## Crystals of space group P4/nmm that contain phosphorus: lattice parameter c, density of states near the Fermi level and elastic constant C44

The table below gives calculated lattice parameter c, density of states near the Fermi level and elastic constant C44 for 6 crystals of space group P4/nmm that contain phosphorus, obtained with PBEsol as implemented in the unnamed plane-wave code.

| crystal | c (Å) | DOS within 0.2 eV of the Fermi level (states/eV per atom) | C44 (GPa) |
|---|---|---|---|
| NaMnP | 7.0241 | 0.52 | 34.36 |
| NaSnP | 5.8931 | 0.46 | 3.54 |
| ThNi2P2 | 8.9145 | 0.45 | 102.47 |
| LaCrPO | 8.5512 | 0.37 | 41.53 |
| LaNiBP | 7.8754 | 0.35 | 24.03 |
| TaSiP | 7.6879 | 0.23 | 79.85 |

Crystals with a higher elastic constant C44 generally also have a larger lattice parameter c, although the pattern is not without exceptions. The trend does not hold for NaMnP and LaNiBP. Although NaMnP has the higher elastic constant C44 of the two (34.36 GPa versus 24.03 GPa), its lattice parameter c of 7.0241 Å is smaller than that of LaNiBP (7.8754 Å). Of the crystals listed, NaSnP has the lowest elastic constant C44 (3.54 GPa) and ThNi2P2 the highest (102.47 GPa).